### Calculated maximum atomic spin moment, bulk modulus and volume per atom of crystals that contain chromium

Below are 11 crystals that contain chromium. The maximum atomic spin moment, bulk modulus and volume per atom shown for them are r2SCAN results from VASP. The mean atomic mass is not a calculated result. It follows directly from the formula.

```json
[
  {"crystal": "CrB2", "structure": "P6/mmm", "max. spin moment of an atom (μB)": 2.17, "bulk modulus (GPa)": 248.9, "volume per atom (Å³)": 7.870, "mean atomic mass (u)": 24.5},
  {"crystal": "Hf3CrN4", "structure": "Pm-3m", "max. spin moment of an atom (μB)": 3.36, "bulk modulus (GPa)": 269.8, "volume per atom (Å³)": 11.124, "mean atomic mass (u)": 80.4},
  {"crystal": "CrAgS2", "structure": "R3m", "max. spin moment of an atom (μB)": 3.04, "bulk modulus (GPa)": 86.3, "volume per atom (Å³)": 18.286, "mean atomic mass (u)": 56.0},
  {"crystal": "CrTe", "structure": "rock salt", "max. spin moment of an atom (μB)": 3.95, "bulk modulus (GPa)": 65.0, "volume per atom (Å³)": 23.572, "mean atomic mass (u)": 89.8},
  {"crystal": "HfCrC2", "structure": "P4/mmm", "max. spin moment of an atom (μB)": 2.43, "bulk modulus (GPa)": 229.0, "volume per atom (Å³)": 10.952, "mean atomic mass (u)": 63.6},
  {"crystal": "TiCr3N4", "structure": "Pm-3m", "max. spin moment of an atom (μB)": 2.78, "bulk modulus (GPa)": 274.8, "volume per atom (Å³)": 9.209, "mean atomic mass (u)": 32.5},
  {"crystal": "Cr2CdSe4", "structure": "spinel", "max. spin moment of an atom (μB)": 3.17, "bulk modulus (GPa)": 73.6, "volume per atom (Å³)": 22.557, "mean atomic mass (u)": 76.0},
  {"crystal": "ZrCrN2", "structure": "P4/mmm", "max. spin moment of an atom (μB)": 3.14, "bulk modulus (GPa)": 236.0, "volume per atom (Å³)": 10.940, "mean atomic mass (u)": 42.8},
  {"crystal": "HfCrN2", "structure": "P4/mmm", "max. spin moment of an atom (μB)": 3.02, "bulk modulus (GPa)": 249.5, "volume per atom (Å³)": 10.569, "mean atomic mass (u)": 64.6},
  {"crystal": "BaCrO3", "structure": "cubic perovskite", "max. spin moment of an atom (μB)": 2.11, "bulk modulus (GPa)": 180.1, "volume per atom (Å³)": 12.054, "mean atomic mass (u)": 47.5},
  {"crystal": "HfCr3N4", "structure": "Pm-3m", "max. spin moment of an atom (μB)": 2.87, "bulk modulus (GPa)": 258.6, "volume per atom (Å³)": 9.895, "mean atomic mass (u)": 48.8}
]
```

In the table, TiCr3N4 has the highest bulk modulus. That value is 274.8 GPa. At the other end sits CrTe, with 65.0 GPa. Put the volume per atom next to the bulk modulus. Where the volume per atom is larger, the bulk modulus is mostly lower. Compare Hf3CrN4 with CrB2. The volume per atom is 11.124 Å³ for Hf3CrN4 and 7.870 Å³ for CrB2. The bulk modulus is 269.8 GPa for Hf3CrN4 and 248.9 GPa for CrB2. So here the trend breaks, since the bulk modulus of Hf3CrN4 is higher. Now split the table. 5 crystals contain nitrogen. Their mean bulk modulus is 257.7 GPa. The others average 147.2 GPa.